Films that contain oxygen and their calculated ionisation energy, band gap and electron affinity

The table below lists the ionisation energy, band gap and electron affinity of 10 films that contain oxygen, calculated with PW91 in SIESTA. These calculations were performed on structures relaxed earlier with PBE.

<table>
<tr><th>crystal</th><th>crystal structure</th><th>film</th><th>ionisation energy (eV)</th><th>band gap (eV)</th><th>electron affinity (eV)</th></tr>
<tr><td>ZnP2O6(001)</td><td>C2/c</td><td>4.7 Å</td><td>8.1</td><td>2.883</td><td>5.218</td></tr>
<tr><td>NbBO4(110)</td><td>I4_1/amd</td><td>6.7 Å</td><td>7.8</td><td>2.586</td><td>5.199</td></tr>
<tr><td>ZnWO4(001)</td><td>P2/c</td><td>5.0 Å</td><td>7.7</td><td>3.813</td><td>3.866</td></tr>
<tr><td>AgReO4(001)</td><td>I4_1/a</td><td>5.8 Å</td><td>7.4</td><td>2.479</td><td>4.970</td></tr>
<tr><td>GeSnO4(010)</td><td>Cmmm</td><td>13.3 Å</td><td>7.4</td><td>0.722</td><td>6.664</td></tr>
<tr><td>LiAlO2(001)</td><td>P4_12_12</td><td>7.9 Å</td><td>6.4</td><td>3.755</td><td>2.626</td></tr>
<tr><td>Lu2Si2O7(110)</td><td>C2/m</td><td>5.3 Å</td><td>6.3</td><td>3.600</td><td>2.683</td></tr>
<tr><td>Ta2O5(010)</td><td>Pmmn</td><td>6.6 Å</td><td>5.4</td><td>1.767</td><td>3.617</td></tr>
<tr><td>HfO2(100)</td><td>P4_2/nmc</td><td>9.0 Å</td><td>5.0</td><td>3.218</td><td>1.762</td></tr>
<tr><td>LiO(11-20)</td><td>P6_3/mmc</td><td>7.9 Å</td><td>4.6</td><td>1.772</td><td>2.786</td></tr>
</table>

Crystals with a higher ionisation energy tend to have a larger electron affinity as well. Not all crystals follow this pattern. The ionisation energy is higher for NbBO4(110) (7.8 eV) than for GeSnO4(010) (7.4 eV), whereas the electron affinity of NbBO4(110) (5.199 eV) is smaller than that of GeSnO4(010) (6.664 eV). The largest electron affinity in the table is that of GeSnO4(010), at 6.664 eV, whereas HfO2(100), at 1.762 eV, has the smallest.